## Defect formation energy and gap between filled and empty levels, calculated for magnesium interstitials

For each of 13 magnesium interstitials, the table gives the defect formation energy and gap between filled and empty levels as calculated with PBEsol in Quantum ESPRESSO 7.5.

| crystal | crystal structure | defect | defect formation energy (eV) | gap between filled and empty levels (eV) |
|---|---|---|---|---|
| Mg2AsI | P3m1 | Mg interstitial, cell of 37 atoms | 2.21 | 0.000 |
| MgGaInO4 | R3m | Mg interstitial, cell of 29 atoms | 2.38 | 0.000 |
| MgCdTe2 | P3m1 | Mg interstitial, cell of 37 atoms | 0.57 | 0.418 |
| Mg6SeS5 | P3m1 | Mg interstitial, cell of 37 atoms | 2.60 | 0.729 |
| MgTi2GeO6 | R3 | Mg interstitial, cell of 41 atoms | 0.42 | 0.000 |
| MgZn3O4 | P3m1 | Mg interstitial, cell of 33 atoms | 2.06 | 0.000 |
| MgZnGe2O6 | R3 | Mg interstitial, cell of 41 atoms | 1.95 | 0.614 |
| Mg3Pb2As2O2 | I4/mmm | Mg interstitial, cell of 37 atoms | 1.65 | 0.410 |
| Mg2SiO4 | Pbam | Mg interstitial, cell of 29 atoms | 7.18 | 1.373 |
| MgZnO2 | P3m1 | Mg interstitial, cell of 37 atoms | 0.91 | 0.753 |
| MgS | wurtzite | Mg interstitial, +1.6% biaxial strain in the (0001) plane, cell of 37 atoms | 6.09 | 0.000 |
| Mg3SeS2 | I-4m2 | Mg interstitial, cell of 31 atoms | 2.89 | 0.622 |
| RbMgH3 | cubic perovskite | Mg interstitial, cell of 41 atoms | 4.89 | 0.536 |

In this table the gap between filled and empty levels and the defect formation energy show no clear relation. The defect formation energy of the Mg interstitial in Mg2SiO4 is the highest in the table, at 7.18 eV, and that of the Mg interstitial in MgTi2GeO6 the lowest, at 0.42 eV. All defects are neutral. Their energies refer to atoms exchanged with the pure elements.